### Films with (001) faces: work function and density of states near the Fermi level

For 18 films with (001) faces, work function and density of states near the Fermi level were computed at the PBEsol level using VASP and are summarized in the table. Input structures were relaxed with PBE in a separate step.

```
crystal          crystal structure                     film  work function (eV)  DOS within 0.2 eV of the Fermi level (states/eV per atom)
ZrHfN2(001)               I4_1/amd                    4.6 Å               2.821                                                      0.502
YNi(001)                      Pnma                    8.2 Å               3.180                                                      0.761
YGe(001)                      Cmcm                   11.9 Å               3.285                                                      0.527
NbB(001)                      Cmcm                    6.3 Å               3.613                                                      0.346
ZrTe(001)                     Pnma                   10.5 Å               3.856                                                      0.924
Al2Cu2Pt(001)                 C2/m                   13.4 Å               3.861                                                      0.294
Zr2Hf3C5(001)                    –  12 Å, Zr at the surface               4.057                                                      0.157
TiSi(001)                     Pnma                   10.0 Å               4.130                                                      0.873
In(001)                          –   7 Å, In at the surface               4.166                                                      0.556
HfC(001)                 rock salt                   20.9 Å               4.170                                                      0.117
W(001)                         bcc                   20.7 Å               4.203                                                      0.707
MnSi(001)                    P2_13                    9.1 Å               4.317                                                      0.575
Al4Ni3(001)                   C2/m                    9.1 Å               4.518                                                      0.567
RuO2(001)                   rutile                    4.7 Å               4.587                                                      0.746
NiPd2IrGe2(001)              P-4m2                   12.9 Å               4.729                                                      0.485
NiSi(001)                    P2_13                    9.0 Å               4.798                                                      0.339
NiB(001)                      Cmcm                    8.9 Å               5.259                                                      0.320
LiNiO2(001)               I4_1/amd                    4.2 Å               5.492                                                      0.697
```

No clear relation between work function and density of states near the Fermi level is apparent in this set. Among the listed crystals, density of states near the Fermi level is highest for ZrTe(001) (0.924 states/eV per atom) and lowest for HfC(001) (0.117 states/eV per atom).